In the table that follows, 11 crystals of four elements are listed together with their density and volume per atom. These values were not measured but calculated, with PET-OMat-S in UPET. The mean atomic mass was not a result of the calculations. It followed directly from the formula.

| crystal | structure | density (g/cm³) | volume per atom (Å³) | mean atomic mass (u) |
|---|---|---|---|---|
| YH3C3O6 | R3m | 2.923 | 9.788 | 17.2 |
| NaYGe2O6 | P4/mmm | 5.464 | 10.732 | 35.3 |
| TaNbFe2O8 | Imm2 | 6.149 | 11.558 | 42.8 |
| Si2Ge2PbC5 | R3m | 6.137 | 12.681 | 46.9 |
| HfTiFe2H2 | Amm2 | 9.093 | 10.351 | 56.7 |
| ZrTi2TaSi4 | Pmmm | 6.243 | 15.967 | 60.0 |
| BaSn2PbO6 | Fm-3m | 7.829 | 14.379 | 67.8 |
| Al3GaSb2As2 | Pm | 4.218 | 26.771 | 68.0 |
| Co3PtRu2Si3 | Amm2 | 9.224 | 13.168 | 73.1 |
| Y2AgAuSb4 | P-4m2 | 8.228 | 24.461 | 121.2 |
| InCuAu2Sn2 | Immm | 10.691 | 20.962 | 135.0 |

The mean atomic mass and the volume per atom went largely together: a higher mean atomic mass usually came with a larger volume per atom. This did not hold for HfTiFe2H2 and TaNbFe2O8. The mean atomic mass of HfTiFe2H2 was higher (56.7 u against 42.8 u), while its volume per atom was smaller (10.351 Å³ against 11.558 Å³). The comparison of Co3PtRu2Si3 with ZrTi2TaSi4 gave one more exception. In spite of the higher mean atomic mass of Co3PtRu2Si3, 73.1 u compared with 60.0 u, its volume per atom of 13.168 Å³ was smaller than the 15.967 Å³ of ZrTi2TaSi4. For BaSn2PbO6 and Al3GaSb2As2, the mean atomic mass was almost the same (67.8 u and 68.0 u), while the volume per atom was not (14.379 Å³ and 26.771 Å³).